In the following table I have gathered the ionisation energy, electron affinity and band gap of 7 films that contain barium, which were obtained from PBE0@PBE calculations carried out in GPAW. The geometries were not relaxed as part of these calculations, but had been relaxed beforehand with PBEsol.

```
crystal           crystal structure                    film  ionisation energy (eV)  electron affinity (eV)  band gap (eV)
BaCaF4(11-20)                  R-3m                  10.3 Å                   8.513                    0.43            8.1
BaCSNCl(010)                 P2_1/m                   9.1 Å                   6.751                    0.81            5.9
BaZnF4(110)                  Cmc2_1                   8.0 Å                   8.587                    0.85            7.7
BaS(110)                  rock salt                   9.1 Å                   4.960                    1.11            3.8
RbBa2PCl2(11-20)              P-6m2                   8.9 Å                   3.501                    1.30            2.2
BaPbH2Cl2(100)                    –  9 Å, Pb at the surface                   5.801                    2.17            3.6
BaSeS3(001)                  P2_1/m                  20.4 Å                   5.919                    3.30            2.6
```

In most cases, the crystals with a larger band gap are the ones whose electron affinity is smaller, so the two properties tend to change in opposite directions. When BaZnF4(110) and BaCSNCl(010) are compared, the tendency is reversed: BaZnF4(110) has the larger band gap, 7.7 eV against 5.9 eV, yet its electron affinity is larger, 0.85 eV against 0.81 eV. The band gap ranges from 2.2 eV for RbBa2PCl2(11-20), which has the smallest band gap, up to 8.1 eV for BaCaF4(11-20), which has the largest band gap.